# Films that contain indium: mean nearest-neighbour distance, minimum direct gap and ionisation energy

What follows are the calculated mean nearest-neighbour distance, minimum direct gap and ionisation energy of 9 films that contain indium. The method was PBEsol+D3(BJ), and the program was SIESTA.

| crystal | crystal structure | film | mean nearest-neighbour distance (Å) | minimum direct gap (eV) | ionisation energy (eV) |
|---|---|---|---|---|---|
| In2S3(11-20) | R-3c | 9.9 Å | 2.5309 | 0.54 | 6.070 |
| In2O3(0001) | R-3c | 4.8 Å | 2.0486 | 1.32 | 5.769 |
| AlInP2(11-20) | R3m | 6.1 Å | 2.3969 | 0.58 | 5.367 |
| In2SbP(110) | – | 9 Å, P at the surface | 2.6442 | 0.61 | 4.823 |
| In2PBr(100) | Pmn2_1 | 8.3 Å | 2.6131 | 1.06 | 4.735 |
| In2SbAs(110) | – | 9 Å, As at the surface | 2.7077 | 0.73 | 4.708 |
| AlIn2Sb3(100) | I-4m2 | 4.6 Å | 2.7246 | 1.07 | 4.706 |
| In3SbP2(010) | Imm2 | 12.9 Å | 2.5846 | 0.59 | 4.483 |
| InSb(110) | – | 9 Å, Sb at the surface | 2.8166 | 0.91 | 4.476 |

In2S3(11-20) has the highest ionisation energy in the table. The lowest belongs to InSb(110). As a rule, the mean nearest-neighbour distance is smaller where the ionisation energy is higher.

The tendency does not hold for In2SbP(110) and In3SbP2(010). Of the two, In2SbP(110) has the higher ionisation energy, at 4.823 eV compared with 4.483 eV. But its mean nearest-neighbour distance of 2.6442 Å is larger than the 2.5846 Å of In3SbP2(010). Split the table in two. The 5 crystals that contain antimony average 4.639 eV in ionisation energy, and the remaining ones average 5.485 eV.